# Change in volume per atom and distance to the site's neighbours of nitrogen-doped crystals that contain oxygen

Below are 10 nitrogen-doped crystals that contain oxygen with their change in volume per atom and distance to the site's neighbours, calculated with PET-OMAD-S using UPET.

| crystal | crystal structure | defect | change in volume (%) | mean distance to neighbours (Å) |
|---|---|---|---|---|
| ScAlCO | R-3m | N-doped, cell of 32 atoms | -0.656 | 1.97 |
| AgO | P4_2/mmc | N-doped, cell of 32 atoms | -0.527 | 2.07 |
| Cu2O | Pn-3m | N-doped, cell of 24 atoms | -0.378 | 1.80 |
| CuO | P4_2/mmc | N-doped, cell of 32 atoms | -0.371 | 1.89 |
| BeSiCO | Pmm2 | N-doped, cell of 32 atoms | -0.179 | 1.76 |
| ZrHfCO | R3m | N-doped, cell of 28 atoms | -0.168 | 2.31 |
| ZnO | zinc blende | N-doped, cell of 32 atoms | -0.161 | 1.92 |
| Mg2ZnO3 | I4/mmm | N-doped, cell of 30 atoms | 0.159 | 2.06 |
| HfWO5 | Pm | N-doped, cell of 28 atoms | 1.144 | 1.77 |
| Mg2Ag2CO | R3m | N-doped, −0.8% biaxial strain in the (0001) plane, cell of 24 atoms | 2.130 | 2.48 |

The distance to the site's neighbours and the change in volume per atom show no clear relation in this table.